# Minimum direct gaps for a set of crystals of three elements

Listed here are minimum direct gaps for 14 crystals of three elements. They were obtained from calculations with Quantum ESPRESSO at the PBE level. The crystal structures had been relaxed with PBEsol before these calculations. The mean atomic mass requires no calculation beyond the formula of each crystal.

```
crystal,minimum direct gap (eV),mean atomic mass (u)
CaPbTe2 (R-3m),1.48,126
Rb2Pd3Te4 (Fddd),0.57,111
Ta2Te2Se9 (Fdd2),0.54,102
CsPbCl3 (R3m),1.96,89
CsPbF3 (cubic perovskite),2.71,79
WPbO4 (I4_1/a),3.36,76
TaNO (P2_1/c),2.18,70
MgHfO3 (Cmce),3.60,50
Zr3HfO8 (I-42m),4.20,48
Sc2InN3 (C2/m),1.00,41
SnCO4 (Cc),2.57,32
Ca2GeO4 (P-3m1),3.76,31
Al2GaN3 (P3m1),2.97,28
MgSiN2 (Pna2_1),4.56,20
```

In general, the mean atomic mass is lower where the minimum direct gap is larger. The relation is a tendency, not a rule. A counterexample is CsPbF3 against Sc2InN3: its minimum direct gap is larger (2.71 eV against 1.00 eV), but its mean atomic mass of 79 u is higher than the 41 u of Sc2InN3. Splitting the table by whether the crystals contain tellurium gives mean minimum direct gaps of 0.86 eV for those 3 crystals and 2.99 eV for the others.